Data set of crystals of space group Pmm2 with density, shear modulus and longitudinal speed of sound

In this table, 11 crystals of space group Pmm2 appear with their density, shear modulus and longitudinal speed of sound. None of the numbers were measured. All were calculated with SevenNet-l3i5 in SevenNet 0.13.0.

| crystal | density (g/cm³) | shear modulus (GPa) | longitudinal speed of sound (km/s) |
|---|---|---|---|
| BaSrZrTiO6 | 5.42 | 71.72 | 6.4 |
| Mg2Cd2TeSe3 | 4.41 | 14.78 | 3.7 |
| MnCoNi3Pd3 | 9.77 | 69.07 | 5.1 |
| Zr2HfTiN4 | 8.34 | 126.91 | 7.1 |
| HfTi2WSi4 | 7.52 | 62.83 | 5.4 |
| ScInN2 | 6.31 | 92.24 | 6.9 |
| Zn4Te3S | 5.19 | 20.21 | 3.8 |
| MnCoPd3Pt3 | 14.11 | 74.75 | 4.5 |
| VWN2 | 11.28 | 97.35 | 6.6 |
| LuYZrTa | 8.97 | 22.51 | 3.5 |
| TaWMo2As4 | 10.60 | 53.07 | 4.4 |

Of all entries, Zr2HfTiN4 has the highest longitudinal speed of sound (7.1 km/s) and LuYZrTa the lowest (3.5 km/s). Crystals with a higher shear modulus mostly have a higher longitudinal speed of sound as well, though the rule does not hold for every pair. For MnCoPd3Pt3 and HfTi2WSi4 the tendency is reversed: shear modulus 74.75 GPa against 62.83 GPa, longitudinal speed of sound 4.5 km/s against 5.4 km/s, so MnCoPd3Pt3 has the higher shear modulus but the lower longitudinal speed of sound.